Table of degrees of spin polarisation near the Fermi level: crystals of space group P4/mmm

We calculated the degrees of spin polarisation near the Fermi level of 12 crystals of space group P4/mmm with PBEsol, using SIESTA 5.4.2. The results are collected in the table. All structures come from a preceding relaxation carried out with r2SCAN. Unlike the other columns, the mean atomic mass is taken from the formula, not from the calculations.

| crystal | mean atomic mass (u) | degree of spin polarisation (%) |
|---|---|---|
| Sr2TaFeO6 | 50.80 | 47.54 |
| SrLaFe2O5 | 46.47 | 52.05 |
| Ba2ZrRuO6 | 56.29 | 8.34 |
| Ba2TaRuO6 | 65.27 | 19.90 |
| NbFePb2O6 | 65.91 | 43.70 |
| SrYFe2O5 | 40.91 | 46.96 |
| Ba2TiVO6 | 46.95 | 68.18 |
| BaZrFe2O6 | 43.62 | 60.29 |
| Sr2FeBiO6 | 53.61 | 7.09 |
| Sr2TaRuO6 | 55.33 | 33.18 |
| LaTiAl2O6 | 33.67 | 99.93 |
| BaHfFe2O6 | 52.35 | 61.84 |

The degree of spin polarisation near the Fermi level ranges from 7.09 % for Sr2FeBiO6 to 99.93 % for LaTiAl2O6. If one sorts the crystals by degree of spin polarisation near the Fermi level, the mean atomic mass mostly moves the other way: a higher degree of spin polarisation near the Fermi level tends to come with a lower mean atomic mass.

The tendency does not hold for NbFePb2O6 and Sr2FeBiO6. With 43.70 % against 7.09 %, NbFePb2O6 has the higher degree of spin polarisation near the Fermi level, but with 65.91 u against 53.61 u, its mean atomic mass is higher. If we separate the 3 crystals that contain ruthenium from the rest, their mean degree of spin polarisation near the Fermi level is 20.47 %, against 54.18 % for the rest. Whether each of these crystals can be made is not something these calculations answer. Some of them exist only on paper.